### Crystals of space group R-3 that contain oxygen compared by electronic permittivity, lattice parameter c, minimum direct gap and birefringence

Here are 16 crystals of space group R-3 that contain oxygen. Their electronic permittivity, lattice parameter c, minimum direct gap and birefringence were calculated with r2SCAN in the unnamed code.

```
crystal	electronic relative permittivity	c (Å)	minimum direct gap (eV)	birefringence, extraordinary less ordinary index
Sr2ScBiO6	4.39	14.0894	2.71	-0.0232
Na2TaNbO6	5.12	13.5828	2.84	0.0203
WTeO6	5.32	13.1141	2.89	0.0585
TiZnO3	5.32	13.8743	3.51	-0.2262
HfCdO3	4.29	14.9496	3.72	-0.0817
La2MgTiO6	4.85	13.4582	3.77	-0.0634
CaTiO3	4.36	15.0086	4.16	-0.2254
LiNbO3	4.15	14.2195	4.43	-0.3878
MgSnB2O6	3.17	14.9363	4.77	-0.1227
La2ZnSiO6	4.54	13.1557	4.80	-0.0325
Sc3GaO6	4.17	14.5987	4.94	-0.0983
MgGeO3	3.38	13.7484	4.99	-0.0814
SrHfO3	3.63	16.0667	5.27	-0.0892
Na2MgC2O6	2.41	16.2449	5.38	-0.1487
MgHfO3	3.71	14.1201	5.64	-0.1364
ScAl3O6	3.32	13.5821	5.81	-0.1138
```

MgSnB2O6 and La2ZnSiO6 have nearly the same minimum direct gap (4.77 eV, 4.80 eV) but clearly different electronic permittivity: 3.17 vs 4.54. Crystals with a larger minimum direct gap mostly have a lower electronic permittivity. One exception is MgHfO3. Its minimum direct gap is larger than that of MgSnB2O6 (5.64 eV vs 4.77 eV), but its electronic permittivity is higher (3.71 vs 3.17). For the 5 entries that contain magnesium, the electronic permittivity averages 3.50. The remaining ones average 4.42.